## Crystals that contain oxygen, volume per atom, elastic constant C33 and elastic constant C13

This entry collects volume per atom, elastic constant C33 and elastic constant C13 of 13 crystals that contain oxygen. We calculated everything with SevenNet-0, using SevenNet.

\begin{tabular}{lrrrr}
\hline
crystal & structure & volume per atom (Å³) & C33 (GPa) & C13 (GPa) \\
\hline
SnO2 & P3\_221 & 17.68 & 49.78 & 12.04 \\
Cs2YTa2O8 & P4/mmm & 17.89 & 63.67 & 27.14 \\
SiGeO4 & I-4 & 16.05 & 65.58 & 19.19 \\
GaFeSb2O6 & R3 & 13.07 & 82.73 & -6.95 \\
SrMnTeO6 & P312 & 14.03 & 99.42 & 48.70 \\
La2LuScO6 & P3m1 & 14.49 & 121.38 & 63.46 \\
BaRu2PbO6 & P4/mmm & 13.12 & 186.05 & 129.88 \\
Cd2SiGeO6 & R3 & 11.28 & 210.50 & 85.42 \\
YTlAgAuO4 & P-6m2 & 17.14 & 214.46 & 75.50 \\
SrRuO3 & P4/mbm & 12.56 & 214.46 & 128.33 \\
Sr2ZrSnO6 & P4mm & 14.41 & 240.28 & 73.80 \\
Ba2Nb3PbO9 & P4/mmm & 14.17 & 288.05 & 100.63 \\
MgAs2O6 & P-42\_1m & 10.17 & 342.91 & 109.13 \\
\hline
\end{tabular}

In most cases the crystal with the higher elastic constant C33 also has the higher elastic constant C13. Sr2ZrSnO6 and BaRu2PbO6 don't fit this. The elastic constant C33 of Sr2ZrSnO6 is higher (240.28 GPa vs. 186.05 GPa), but its elastic constant C13 of 73.80 GPa is lower than the 129.88 GPa of BaRu2PbO6. The elastic constant C13 of BaRu2PbO6 is highest in the table at 129.88 GPa, while that of GaFeSb2O6 is lowest at -6.95 GPa.